Computed refractive index and density of crystals that contain iodine

This log entry collects the refractive index and density of 11 crystals that contain iodine, calculated at the PBE+D3(BJ) level in VASP 6.6.1.

\begin{tabular}{lrrr}
\hline
crystal & structure & long-wavelength refractive index & density (g/cm³) \\
\hline
BeIBr & Ima2 & 1.9 & 3.932 \\
BeI2 & Ibam & 2.0 & 4.383 \\
Mg4I7Br & P3m1 & 2.1 & 4.506 \\
LaI3 & R-3 & 2.1 & 4.676 \\
SrHI & P4/nmm & 2.1 & 4.741 \\
YI3 & R-3 & 2.1 & 4.733 \\
LaYI2O2 & Imma & 2.2 & 5.778 \\
BiSbI3Cl3 & P3 & 2.4 & 4.716 \\
SnI2 & CdI2 type & 2.7 & 5.131 \\
SbAsI6 & R3 & 2.9 & 5.197 \\
BiSI & Pnma & 3.2 & 6.821 \\
\hline
\end{tabular}

As a rule, though with exceptions, the density is higher in crystals whose refractive index is higher. An exception is BiSbI3Cl3 against SrHI. Its refractive index is higher (2.4 against 2.1), yet its density is lower (4.716 g/cm³ against 4.741 g/cm³). The highest refractive index in the table belongs to BiSI (3.2), the lowest refractive index to BeIBr (1.9).